Calculations with PBE in VASP were carried out for 10 crystals that contain palladium. The table gives the resulting formation energy, volume per atom and density. The mean atomic mass is obtained from the composition and does not depend on the calculations.

```
crystal        structure  formation energy (eV/atom)  volume per atom (Å³)  mean atomic mass (u)  density (g/cm³)
Co2PdPtO4           P2/m                     -0.8612                10.531                    60            9.527
Co4NiPdPt2O8        C2/m                     -0.8612                10.329                    57            9.234
Ni2Pd2SiGe           P-6                     -0.5357                13.280                    72            8.980
PdSnSe             P2_13                     -0.4732                21.632                   101            7.781
Al2Au3Pd3           R-3m                     -0.4415                16.855                   121           11.873
Ni2PdRuSi2Ge2         Pm                     -0.4340                13.992                    66            7.807
Pd3Bi2S2            C2/m                     -0.3523                21.806                   114            8.717
Ag2PdSn               Pm                     -0.1702                18.263                   110           10.021
Cu3Pd5            I4/mmm                     -0.0796                14.182                    90           10.578
Ni9PdPt2          P4/mmm                     -0.0390                12.174                    85           11.649
```

The volume per atom ranges from 10.329 Å³ for Co4NiPdPt2O8 to 21.806 Å³ for Pd3Bi2S2. There is a general tendency for the mean atomic mass to be higher in crystals with a larger volume per atom.

The tendency does not hold for PdSnSe and Al2Au3Pd3: with 21.632 Å³ the volume per atom of PdSnSe is larger than the 16.855 Å³ of Al2Au3Pd3, while the mean atomic mass of PdSnSe, 101 u, is lower than that of Al2Au3Pd3, 121 u. The 3 crystals that contain platinum have a mean volume per atom of 11.011 Å³, compared with 17.144 Å³ for the remaining ones.

PBE usually gives volumes slightly larger than measured, and therefore densities that are slightly too low.